We calculated the longitudinal speed of sound, volume per atom and elastic constant C11 of 6 crystals with the rock-salt structure with rev-vdW-DF2 in VASP 6.6.1 and give the results in the table.

```
crystal,longitudinal speed of sound (km/s),volume per atom (Å³),C11 (GPa)
PbTe,3.1,34.6,116.3
PbS,3.6,26.5,140.7
GeSe,4.6,22.4,167.9
ScN,9.9,11.3,419.6
TiN,10.0,9.5,616.7
HfN,6.0,11.5,627.7
```

The volume per atom ranges from 9.5 Å³ for TiN up to 34.6 Å³ for PbTe. There are no exceptions in this table: the order by longitudinal speed of sound is the order by volume per atom read backwards. For ScN the volume per atom is 11.3 Å³ and the longitudinal speed of sound 9.9 km/s. For HfN the volume per atom is about the same, 11.5 Å³, but the longitudinal speed of sound is 6.0 km/s.